Below are the density of states near the Fermi level and mean nearest-neighbour distance for 10 crystals of space group Pm-3m. I obtained every value from PBE calculations run in Quantum ESPRESSO.

| crystal | DOS within 0.2 eV of the Fermi level (states/eV per atom) | mean nearest-neighbour distance (Å) |
|---|---|---|
| Sn | 0.6 | 3.086 |
| YAg3B | 0.4 | 2.432 |
| Mg3SnO4 | 0.1 | 2.292 |
| HgIr3N | 0.9 | 2.252 |
| MnIr3N | 0.9 | 2.208 |
| ZnIr3N | 0.8 | 2.204 |
| Ti4C3N | 0.2 | 2.154 |
| Ti3NbN4 | 0.4 | 2.149 |
| Mn3AlC | 0.8 | 2.059 |
| GaNi3C | 0.5 | 2.049 |

Knowing the density of states near the Fermi level of a crystal here tells me little about its mean nearest-neighbour distance. I find the largest mean nearest-neighbour distance for Sn, at 3.086 Å, and the smallest mean nearest-neighbour distance for GaNi3C, at 2.049 Å.